# Calculated change in volume per atom and distance to the site's neighbours of point defects in crystals that contain cadmium

The table below collects the change in volume per atom and distance to the site's neighbours of 10 point defects in crystals that contain cadmium, all of which were calculated with PBE in VASP.

<table>
<tr><th>crystal</th><th>crystal structure</th><th>defect</th><th>change in volume (%)</th><th>mean distance to neighbours (Å)</th></tr>
<tr><td>Zr4AlCdC2</td><td>P-6m2</td><td>Ga-doped, −0.75% biaxial strain in the (0001) plane, cell of 32 atoms</td><td>−0.3</td><td>3.17</td></tr>
<tr><td>CdS</td><td>I-4m2</td><td>Li-doped, +2% biaxial strain in the (001) plane, cell of 32 atoms</td><td>−1.3</td><td>2.48</td></tr>
<tr><td>ZnCdHg2Te4</td><td>Pmm2</td><td>In-doped, cell of 32 atoms</td><td>0.8</td><td>2.89</td></tr>
<tr><td>CdHg3Te2Se2</td><td>Cmm2</td><td>Sb-doped, cell of 32 atoms</td><td>−0.3</td><td>2.77</td></tr>
<tr><td>Cd4SeS3</td><td>P3m1</td><td>6.25% In</td><td>1.2</td><td>2.58</td></tr>
<tr><td>Cd4HgTe5</td><td>R3m</td><td>Mg-doped, cell of 30 atoms</td><td>−0.3</td><td>2.82</td></tr>
<tr><td>GaCd2CuSe4</td><td>I-42m</td><td>Zn-doped, cell of 32 atoms</td><td>−0.3</td><td>2.49</td></tr>
<tr><td>MgCdO2</td><td>P3m1</td><td>Cu-doped, cell of 36 atoms</td><td>0.0</td><td>2.06</td></tr>
<tr><td>CdAgSb</td><td>half-Heusler</td><td>S-doped, cell of 24 atoms</td><td>−1.2</td><td>2.81</td></tr>
<tr><td>ZnCdSe2</td><td>P3m1</td><td>Ga-doped, cell of 32 atoms</td><td>1.4</td><td>2.60</td></tr>
</table>

No clear relation between the change in volume per atom and the distance to the site's neighbours emerges from these results. The largest distance to the site's neighbours in the table is found for Ga-doped Zr4AlCdC2, namely 3.17 Å, and the smallest for Cu-doped MgCdO2, namely 2.06 Å.